Data for sheets that contain manganese: net spin moment per atom, mean nearest-neighbour distance and layer spacing

The table below lists the net spin moment per atom, mean nearest-neighbour distance and layer spacing of 10 sheets that contain manganese, as calculated with PBE+D3(BJ) in VASP 6.6.1.

```
crystal	form	net moment per atom (μB)	mean nearest-neighbour distance (Å)	layer spacing (Å)
Mn2FeO6	2 layers	0.9	1.90	4.691
MnC2O6	2 layers	0.3	1.36	4.897
MnInBiTe4	2 layers	0.7	2.91	13.404
MnBiSbTe4	2 layers	0.7	2.95	13.381
Mn3CrO8	2 layers	0.9	1.91	4.575
MnBi2Te2Se2	2 layers	0.7	2.86	13.035
VMn2SbTe5	2 layers	1.3	2.82	16.258
MnBi2Te4	parallel, Te over Bi	0.7	2.97	13.830
VMn3O8	2 layers	0.8	1.92	4.598
MnFeTeSe	2 layers	0.9	2.43	6.005
```

A larger layer spacing tends to go with a larger mean nearest-neighbour distance in this table. This does not hold for VMn2SbTe5 and MnBiSbTe4. The layer spacing of VMn2SbTe5 is larger (16.258 Å against 13.381 Å), but its mean nearest-neighbour distance is smaller (2.82 Å against 2.95 Å). MnC2O6 and Mn3CrO8 constitute a further counterexample. The larger layer spacing is obtained for MnC2O6, at 4.897 Å compared with 4.575 Å for Mn3CrO8. Nevertheless, the mean nearest-neighbour distance of MnC2O6 (1.36 Å) is smaller than the 1.91 Å calculated for Mn3CrO8. Of the crystals listed, MnBi2Te4 has the largest mean nearest-neighbour distance, at 2.97 Å, and MnC2O6 the smallest, at 1.36 Å.